Below are the surface energy and mean nearest-neighbour distance for 14 films that contain titanium. I obtained every value from MEAM calculations run in LAMMPS 22 Jul 2025.

| crystal | crystal structure | film | surface energy (J/m²) | mean nearest-neighbour distance (Å) |
|---|---|---|---|---|
| TiAl3Ni2(10-10) | P-3m1 | 7.2 Å | 1.26 | 2.49 |
| TiPt3(111) | Cu3Au type | 4.5 Å | 2.21 | 2.76 |
| TiNi3(0001) | P6_3/mmc | 6.2 Å | 2.10 | 2.50 |
| Ti2Pd(100) | I4/mmm | 6.2 Å | 2.79 | 2.66 |
| Ti2Pd3(001) | Cmcm | 9.3 Å | 2.05 | 2.66 |
| TiAlN2(11-20) | R-3m | 7.2 Å | 2.62 | 2.04 |
| TiAl3(100) | I4/mmm | 9.6 Å | 1.50 | 2.83 |
| TiAl2Ni3(11-20) | P-3m1 | 6.1 Å | 1.90 | 2.46 |
| TiAl(11-20) | WC type | 8.5 Å | 1.79 | 2.76 |
| TiPt(100) | Pmma | 11.4 Å | 2.52 | 2.77 |
| Ti3Pd5(110) | P4/mmm | 7.0 Å | 2.06 | 2.67 |
| TiCo(110) | CsCl type | 16.6 Å | 2.78 | 2.50 |
| TiN(110) | rock salt | 13.4 Å | 2.46 | 2.09 |
| TiPd3(111) | Cu3Au type | 6.7 Å | 2.03 | 2.76 |

Among these results, TiAlN2(11-20) has the smallest mean nearest-neighbour distance (2.04 Å) and TiAl3(100) the largest mean nearest-neighbour distance (2.83 Å). In this table, the surface energy and the mean nearest-neighbour distance show no clear connection.